## Calculated distance to the site's neighbours and change in volume per atom for tellurium-doped crystals that contain iodine

For 8 tellurium-doped crystals that contain iodine, the distance to the site's neighbours and change in volume per atom were calculated with MACE-MPA-0 using MACE 0.3.16, and the table gives the results.

```
crystal     crystal structure                      defect  mean distance to neighbours (Å)  change in volume (%)
K4I3Cl                  Pm-3m  Te-doped, cell of 32 atoms                            3.591                 3.490
Sr2H3I                  P-3m1  Te-doped, cell of 24 atoms                            3.769                 1.723
SrI2                     Pnma  Te-doped, cell of 24 atoms                            3.200                 1.154
RbI                 rock salt  Te-doped, cell of 32 atoms                            3.588                 0.739
Sc8P3I3                  C2/m  Te-doped, cell of 28 atoms                            2.870                 0.354
LiI                 NiAs type  Te-doped, cell of 48 atoms                            2.723                -0.197
Cs2SnI6                 Fm-3m  Te-doped, cell of 36 atoms                            2.825                -0.496
Li4PbSe2I2             P4/mmm  Te-doped, cell of 36 atoms                            2.835                -1.260
```

Where the change in volume per atom is larger, the distance to the site's neighbours is usually larger too. Compare Te-doped LiI with Te-doped Li4PbSe2I2: the change in volume per atom is -0.197 % against -1.260 %, while the distance to the site's neighbours is 2.723 Å against 2.835 Å, so Te-doped LiI has the smaller distance to the site's neighbours despite the larger change in volume per atom. Of all entries, Te-doped Sr2H3I reaches the largest distance to the site's neighbours (3.769 Å) and Te-doped LiI the smallest (2.723 Å).